### Point defects in crystals that contain oxygen compared by maximum atomic spin moment and maximum gap near the Fermi level

Below you'll find maximum atomic spin moment and maximum gap near the Fermi level for 9 point defects in crystals that contain oxygen. These are calculated values (HSEsol, run in the unnamed plane-wave code). The crystal structures were relaxed beforehand with a different method, PBEsol.

```json
[
  {"crystal": "ZrTiPb2O6", "crystal structure": "P4mm", "defect": "Sb-doped, cell of 40 atoms", "max. spin moment of an atom (μB)": 0.5, "max. gap near the Fermi level (eV)": 2.61},
  {"crystal": "YAlIn2O6", "crystal structure": "R3", "defect": "14.3% Ce", "max. spin moment of an atom (μB)": 0.9, "max. gap near the Fermi level (eV)": 3.07},
  {"crystal": "La2TiBiO6", "crystal structure": "R3", "defect": "Sn-doped, cell of 40 atoms", "max. spin moment of an atom (μB)": 0.1, "max. gap near the Fermi level (eV)": 1.68},
  {"crystal": "CaSO4", "crystal structure": "Pmn2_1", "defect": "Ca vacancy, cell of 23 atoms", "max. spin moment of an atom (μB)": 0.4, "max. gap near the Fermi level (eV)": 6.66},
  {"crystal": "SiO2", "crystal structure": "rutile", "defect": "12.5% N, +1% biaxial strain in the (001) plane", "max. spin moment of an atom (μB)": 0.6, "max. gap near the Fermi level (eV)": 3.52},
  {"crystal": "ZnSe2O5", "crystal structure": "Pbcn", "defect": "N-doped, cell of 32 atoms", "max. spin moment of an atom (μB)": 0.5, "max. gap near the Fermi level (eV)": 2.81},
  {"crystal": "ZnGa2O4", "crystal structure": "spinel", "defect": "Zn vacancy, cell of 27 atoms", "max. spin moment of an atom (μB)": 0.5, "max. gap near the Fermi level (eV)": 2.48},
  {"crystal": "Si3CO8", "crystal structure": "C2", "defect": "Al-doped, cell of 48 atoms", "max. spin moment of an atom (μB)": 0.3, "max. gap near the Fermi level (eV)": 6.91},
  {"crystal": "ZrHf2TiO8", "crystal structure": "P-42m", "defect": "Ta-doped, cell of 48 atoms", "max. spin moment of an atom (μB)": 0.4, "max. gap near the Fermi level (eV)": 4.05}
]
```

Of all the crystals listed, YAlIn2O6 with 14.3% Ce has the largest maximum atomic spin moment and Sn-doped La2TiBiO6 the smallest maximum atomic spin moment: 0.9 μB and 0.1 μB, respectively. In this set, knowing the maximum gap near the Fermi level doesn't tell you much about the maximum atomic spin moment.